For this part of the work we calculated the formation energy and volume per atom of 18 crystals of three elements, using PET-MAD-S 1.6 as implemented in UPET, and the results are collected in the table below.

| crystal | structure | formation energy (eV/atom) | volume per atom (Å³) |
|---|---|---|---|
| Ga5In3Sb8 | P3m1 | -0.21 | 31.2 |
| InCuTe2 | P3m1 | -0.32 | 30.2 |
| Y4GaSb | R-3m | -0.60 | 30.1 |
| InAgSe2 | R3m | -0.44 | 28.2 |
| BaSiGe | I4_1md | -0.49 | 26.9 |
| BeAu4S6 | R-3m | -0.13 | 23.6 |
| InAu2Sb | P2_1/m | -0.09 | 22.3 |
| Mg3In3Ge2 | Pm | -0.05 | 22.2 |
| Na3AsS3 | R3c | -1.03 | 22.0 |
| Zn2HgS3 | P3m1 | -0.72 | 21.6 |
| AgBSe2 | I-42d | -0.14 | 19.1 |
| AlWBi | I4mm | 0.55 | 18.7 |
| Li4AgCl5 | R-3m | -1.79 | 17.8 |
| HfTaSi2 | Cmmm | -0.31 | 16.6 |
| Al3Ga3Au2 | P-4m2 | -0.05 | 16.1 |
| Ru2SiGe | P2_1 | -0.45 | 13.8 |
| Li2CuGe | F-43m | -0.34 | 12.9 |
| Zr2NbN3 | P-3m1 | -1.70 | 11.7 |

Among these crystals, Ga5In3Sb8 has the largest volume per atom, at 31.2 Å³, while Zr2NbN3 has the smallest, at 11.7 Å³. Within this set, the volume per atom does not follow the formation energy in any recognisable way. Taking the mean volume per atom separately, we obtain 27.9 Å³ for the 3 crystals that contain antimony and 20.1 Å³ for all others.